**Worked example on crystals of the CsCl type: lattice parameter a, density and maximum atomic spin moment**

The values in the table were not taken from experiment but calculated with rSCAN in VASP 6.6.1: they gave the lattice parameter a, density and maximum atomic spin moment of 6 crystals of the CsCl type. The column for mean atomic mass did not come from the calculations. It was worked out from the formula.

```
crystal   a (Å)  density (g/cm³)  mean atomic mass (u)  max. spin moment of an atom (μB)
NiCu     2.7930             9.32                 61.12                             0.219
AlCo     2.8184             6.37                 42.96                             0.150
FeCo     2.8323             8.39                 57.39                             3.041
MnNi     2.9154             7.61                 56.82                             3.833
VRh      3.0319             9.17                 76.93                             1.579
VPt      3.1142            13.53                123.01                             2.082
```

On the whole, the mean atomic mass was higher where the density was higher. One exception was NiCu. Its density of 9.32 g/cm³ was higher than the 9.17 g/cm³ of VRh, but its mean atomic mass of 61.12 u was lower than the 76.93 u of VRh. For each crystal, the density is the mean atomic mass over the volume per atom. In units of u and Å³, this ratio times 1.6605 gives the density in g/cm³. Of all entries, VPt had the highest density (13.53 g/cm³) and AlCo the lowest density (6.37 g/cm³).